Calculations with WC in ABINIT gave the band gaps shown here. The set covers 15 crystals of two elements. The crystal structures were relaxed beforehand with LDA. Mean atomic mass is a property of the formula, not an output of the calculations.

| crystal | structure | band gap (eV) | mean atomic mass (u) |
|---|---|---|---|
| Hf5Nb3 | Pm | 0.000 | 146 |
| WO2 | rutile | 0.000 | 72 |
| HfO2 | rutile | 3.969 | 70 |
| GaP | R-3m | 0.666 | 50 |
| GaP | zinc blende | 1.404 | 50 |
| GaP | wurtzite | 1.358 | 50 |
| GaP | NiAs type | 0.000 | 50 |
| NbO2 | rutile | 0.000 | 42 |
| ZrO2 | fluorite | 3.391 | 41 |
| AlN | wurtzite | 4.274 | 20 |
| AlN | NiAs type | 4.971 | 20 |
| AlN | zinc blende | 3.224 | 20 |
| AlN | Pa-3 | 2.311 | 20 |
| SiO2 | P3_121 | 5.961 | 20 |
| SiO2 | rutile | 5.589 | 20 |

Mean band gap: 0.857 eV for the 4 crystals that contain gallium, 3.063 eV for the others. In most cases, where the band gap is larger, the mean atomic mass is lower. HfO2 goes against this. Its band gap is larger than that of NbO2 (3.969 eV against 0.000 eV). Yet its mean atomic mass is higher (70 u against 42 u).